Below are 11 tellurium vacancies with their outward shift of the neighbours and maximum shift of a host atom. All values are calculated, with PET-OMat-S in UPET 0.3.1.

| crystal | crystal structure | defect | mean outward shift of neighbours (Å) | max. shift of a host atom (Å) |
|---|---|---|---|---|
| SrTe | rock salt | Te vacancy, cell of 31 atoms | 0.004 | 0.021 |
| PtTeSe | P3m1 | Te vacancy, cell of 26 atoms | 0.025 | 0.075 |
| Cr2TeSe | P-3m1 | Te vacancy, cell of 31 atoms | 0.021 | 0.114 |
| BiSbTe3 | – | Te vacancy (next to 2 Bi and 1 Sb), sheet, cell of 19 atoms | -0.053 | 0.184 |
| LuTe2 | P4/nmm | Te vacancy (5-fold site), cell of 23 atoms | 0.219 | 0.232 |
| Pb2TeS | R-3m | Te vacancy, cell of 27 atoms | 0.036 | 0.262 |
| MgTe | zinc blende | Te vacancy, cell of 31 atoms | -0.345 | 0.345 |
| ScBiSb2Te6 | – | Te vacancy (site 4 of 6), sheet, cell of 19 atoms | -0.110 | 0.462 |
| PbTe | rock salt | Te vacancy, cell of 31 atoms | -0.132 | 0.561 |
| HgTe | wurtzite | Te vacancy, cell of 35 atoms | -0.405 | 0.855 |
| Ge4Te3Se | Cm | Te vacancy (site 2 of 2), cell of 23 atoms | -0.386 | 2.055 |

In this table the largest outward shift of the neighbours belongs to the Te vacancy in LuTe2, with 0.219 Å, and the smallest outward shift of the neighbours to the Te vacancy in HgTe, with -0.405 Å. Where the outward shift of the neighbours is larger, the maximum shift of a host atom tends to be smaller. One deviation concerns the Te vacancy in LuTe2 and the Te vacancy in SrTe: with 0.219 Å against 0.004 Å, the Te vacancy in LuTe2 has the larger outward shift of the neighbours, yet its maximum shift of a host atom, 0.232 Å, is larger than the 0.021 Å of the Te vacancy in SrTe.